Minimum direct gap, ionisation energy and surface energy for a set of films with (11-20) faces

Listed here are the minimum direct gap, ionisation energy and surface energy of 6 films with (11-20) faces, as obtained from LDA calculations run in VASP.

```
crystal         crystal structure    film  minimum direct gap (eV)  ionisation energy (eV)  surface energy (J/m²)
AlBAs2(11-20)                 R3m   9.1 Å                      0.8                    5.09                    0.7
HfSiC2(11-20)                P3m1  10.0 Å                      1.3                    4.07                    1.6
GaInAsN(11-20)                R3m   3.6 Å                      1.5                    5.44                    0.1
MgHgSe2(11-20)               P3m1   4.3 Å                      2.1                    6.11                    0.4
MgZnO2(11-20)                 R3m   6.4 Å                      1.9                    5.79                    1.4
Ga2AsP(11-20)                 R3m   9.7 Å                      1.0                    5.26                    0.9
```

Crystals with a larger minimum direct gap mostly have a higher ionisation energy as well. Compare HfSiC2(11-20) with AlBAs2(11-20). The minimum direct gap of HfSiC2(11-20) is larger (1.3 eV against 0.8 eV), while its ionisation energy is lower (4.07 eV against 5.09 eV), contrary to the tendency. Averaged over the 3 crystals that contain arsenic, the minimum direct gap is 1.1 eV. The remaining crystals give a mean of 1.8 eV. The largest minimum direct gap in the table belongs to MgHgSe2(11-20), at 2.1 eV. The smallest belongs to AlBAs2(11-20), at 0.8 eV.